The following table covers 16 crystals of space group Pmm2. The formation energy and minimum optical phonon frequency given there were calculated in UPET with PET-MAD-S 1.6.

| crystal | formation energy (eV/atom) | min. optical phonon at Γ (cm⁻¹) |
|---|---|---|
| HfTaNb2Si4 | -0.342 | -59.1 |
| TaWMo2P4 | -0.678 | 113.8 |
| ZrTi2TaSi4 | -0.455 | -53.6 |
| Ti2V2CN3 | -1.432 | -119.3 |
| ZrNb3Si4 | -0.397 | -67.0 |
| Ta3Si5Ge8 | 0.458 | -58.9 |
| Pb4Te2SeS | -0.583 | -84.9 |
| TiTaSi2 | -0.377 | 134.3 |
| TaVN2 | -1.348 | 236.1 |
| MgInP2C2 | 0.364 | -35.7 |
| CaGeCS | -0.193 | 88.1 |
| Sc2AlIn3N6 | -0.869 | -200.0 |
| Ca2Li2AsP | -1.065 | 68.1 |
| LuZrNbAl | -0.099 | 61.1 |
| TaV3Si3Ge | -0.185 | -130.1 |
| TaVSnC | 0.780 | -87.6 |

There is no evident connection between the minimum optical phonon frequency and the formation energy among these crystals. Of the crystals in the table, 3 contain nitrogen. Their mean formation energy is -1.216 eV/atom, while that of the others is -0.213 eV/atom. At 0.780 eV/atom, the formation energy of TaVSnC is the highest in the table. That of Ti2V2CN3, at -1.432 eV/atom, is the lowest. The negative numbers among the phonon frequencies are the usual way of reporting imaginary frequencies. Where one appears, the structure cannot be considered stable in this form.